### Computed values for crystals of three elements: band gap, density, effective hole mass and formation energy

What follows is a table of 6 crystals of three elements. The band gap, density, effective hole mass and formation energy given for each were calculated in VASP with PBEsol.

| crystal | structure | band gap (eV) | density (g/cm³) | hole mass (mₑ) | formation energy (eV/atom) |
|---|---|---|---|---|---|
| LiCuS | half-Heusler | 0.966 | 4.132 | 0.441 | −0.76 |
| MgCd4S5 | I-4 | 1.438 | 4.325 | 0.368 | −0.78 |
| Ga5AsP4 | R3m | 1.240 | 4.419 | 0.196 | −0.38 |
| MgZn3O4 | R3m | 0.994 | 4.982 | 0.567 | −1.78 |
| WSb2O6 | Aea2 | 1.060 | 7.150 | 1.883 | −1.78 |
| La2Hf2O7 | Cmc2_1 | 3.970 | 7.901 | 1.924 | −3.64 |

- Of all the crystals in the table, La2Hf2O7 has the largest effective hole mass, 1.924 mₑ, and Ga5AsP4 the smallest, 0.196 mₑ.
- On the whole, the formation energy is lower where the effective hole mass is larger. This is a tendency, not a strict law.
- Compare LiCuS with MgCd4S5. The effective hole mass is 0.441 mₑ for LiCuS and 0.368 mₑ for MgCd4S5, so that of LiCuS is larger. Even so, the formation energy of LiCuS, −0.76 eV/atom, is higher than that of MgCd4S5, −0.78 eV/atom.